**Computed defect formation energy and outward shift of the neighbours for sodium vacancies**

Each of the 12 sodium vacancies below is given with its defect formation energy and outward shift of the neighbours. These were calculated with PBE in Quantum ESPRESSO 7.5.

\begin{tabular}{lrrrr}
\hline
crystal & crystal structure & defect & defect formation energy (eV) & mean outward shift of neighbours (Å) \\
\hline
Na2CaOF2 & P4/mmm & Na vacancy, cell of 23 atoms & 2.95 & 0.117 \\
Na2LiF3 & P-3m1 & Na vacancy, cell of 23 atoms & 5.87 & 0.111 \\
NaBr & rock salt & Na vacancy, cell of 31 atoms & 4.29 & 0.090 \\
NaLiNb2O6 & R3 & Na vacancy, cell of 39 atoms & 4.37 & 0.064 \\
Na5Ag3O4 & I4/mmm & Na vacancy (10-fold site), cell of 23 atoms & 1.87 & 0.050 \\
NaAlO2 & R-3m & Na vacancy, +1.2\% biaxial strain in the (0001) plane, cell of 27 atoms & 3.40 & 0.043 \\
NaCrSeS & R3m & Na vacancy, cell of 27 atoms & 1.96 & 0.015 \\
Na2AuAs & Cmcm & Na vacancy, cell of 31 atoms & 1.61 & -0.063 \\
NaBi & P4/mmm & Na vacancy, cell of 31 atoms & 0.38 & -0.070 \\
NaLiO & P6\_3/mmc & Na vacancy, cell of 23 atoms & 2.23 & -0.088 \\
NaLiPt4 & F-43m & Na vacancy, cell of 23 atoms & 2.27 & -0.107 \\
NaCd3 & Fm-3m & Na vacancy, cell of 31 atoms & 0.04 & -0.329 \\
\hline
\end{tabular}

Of these crystals, the Na vacancy in Na2CaOF2 has the largest outward shift of the neighbours, at 0.117 Å. The Na vacancy in NaCd3 has the smallest outward shift of the neighbours, at -0.329 Å. Most pairs of crystals follow one pattern. The one with the higher defect formation energy also has the larger outward shift of the neighbours. Compare the Na vacancy in NaLiNb2O6 and the Na vacancy in Na2CaOF2. The defect formation energy is higher for the Na vacancy in NaLiNb2O6 (4.37 eV) than for the Na vacancy in Na2CaOF2 (2.95 eV). The outward shift of the neighbours is smaller for the Na vacancy in NaLiNb2O6 (0.064 Å) than for the Na vacancy in Na2CaOF2 (0.117 Å).

The defects carry no charge. Atoms are exchanged with the pure elements in the energies given.